## Films that contain arsenic: electron affinity, ionisation energy and band gap

Using GPAW with PBEsol, we computed the electron affinity, ionisation energy and band gap of 15 films that contain arsenic. The table gives the values.

```
crystal           crystal structure                    film  electron affinity (eV)  ionisation energy (eV)  band gap (eV)
Mg2AsI(11-20)                   R3m                  11.0 Å                    3.75                     5.0           1.21
GaIn2AsP2(100)                 Imm2                   8.2 Å                    3.90                     5.1           1.16
In3AsP2(11-20)                 P3m1                   8.4 Å                    4.01                     5.1           1.12
Al2In3SbAs4(010)                 Cm                   8.5 Å                    4.05                     5.1           1.00
InAs(110)                         –  9 Å, As at the surface                    4.08                     4.9           0.84
Ga2AsN(110)                    C2/m                   3.4 Å                    4.11                     4.5           0.43
Ga3SbAs2(100)                 I-4m2                  10.3 Å                    4.18                     4.7           0.50
AlInAs2(11-20)                  R3m                  10.4 Å                    4.34                     5.1           0.79
MgSiAs2(110)                  I-42d                   8.4 Å                    4.35                     5.2           0.86
Al6Sb3AsP2(010)                  Cm                  12.4 Å                    4.38                     4.9           0.56
Al4GaAs5(100)                   I-4                   9.0 Å                    4.39                     4.9           0.53
LiAsSe2(010)                     Cc                  13.5 Å                    4.62                     5.2           0.60
In2AsP(11-20)                   R3m                   6.3 Å                    4.64                     5.1           0.42
Al2InAs2P(010)                   Cm                   6.1 Å                    4.95                     5.3           0.38
Al3As2P(010)                     Cc                   6.0 Å                    5.19                     5.4           0.18
```

At the top of the range for electron affinity was Al3As2P(010) with 5.19 eV. At the bottom was Mg2AsI(11-20) with 3.75 eV. On the whole, the electron affinity tended to be smaller where the band gap was larger. An exception to this was found in LiAsSe2(010) compared with Ga2AsN(110): 0.60 eV against 0.43 eV for the band gap, which is larger for LiAsSe2(010), but 4.62 eV against 4.11 eV for the electron affinity, which is larger for LiAsSe2(010). For the 6 crystals that contain aluminium, the mean electron affinity came to 4.55 eV, compared with 4.18 eV for the others.